### Table of elastic constant C12 and transverse speed of sound: crystals of two elements

For 10 crystals of two elements, the table shows elastic constant C12 and transverse speed of sound. These are results of SevenNet-0 calculations run in SevenNet 0.13.0.

| crystal | structure | C12 (GPa) | transverse speed of sound (km/s) |
|---|---|---|---|
| In2Co3 | P-3m1 | 134.07 | 1.65 |
| ThRh2 | cubic Laves | 157.18 | 1.06 |
| CrAu3 | Cu3Au type | 109.94 | 0.50 |
| Ni3Ir | R-3m | 211.71 | 2.44 |
| WN | WC type | 353.83 | 2.46 |
| AlRh | CsCl type | 181.14 | 2.58 |
| LiMg | CsCl type | 25.12 | 2.90 |
| CoSb3 | Im-3 | 62.44 | 1.63 |
| Cu7Ag | P-6m2 | 112.49 | 2.05 |
| NiTe | NiAs type | 115.38 | 1.18 |

There is no clear relation between the elastic constant C12 and the transverse speed of sound in this table. At the top of the range in transverse speed of sound stands LiMg, with 2.90 km/s. At the bottom stands CrAu3, with 0.50 km/s.